Below are the formation energy and net spin moment per atom of 13 crystals that contain molybdenum. They come from PBE calculations in Quantum ESPRESSO 7.5.

```
crystal             formation energy (eV/atom)  net moment per atom (μB)
Cs2Mo (Pnma)                              1.58                     1.839
PtMoPb2H12 (C2/m)                         0.31                     0.140
CrMoSb4 (P2)                              0.14                     0.000
CrNi6Mo (Pmm2)                           -0.04                     0.213
FeMoB (Fmmm)                             -0.19                     0.000
MnMoN (P2/c)                             -0.24                     0.688
VCo4Mo3Si4 (P-43m)                       -0.28                     0.154
FeMo6Se8 (R-3)                           -0.41                     0.245
TiCr2Mo3N6 (P-31m)                       -0.65                     0.184
MoO2 (I4/m)                              -1.66                     0.666
Cr3MoO8 (Cmmm)                           -1.95                     0.666
TiTa2MoO8 (Imm2)                         -2.55                     0.265
Sr3VMoO7 (I4mm)                          -2.62                     0.053
```

Here, knowing the net spin moment per atom says little about the formation energy.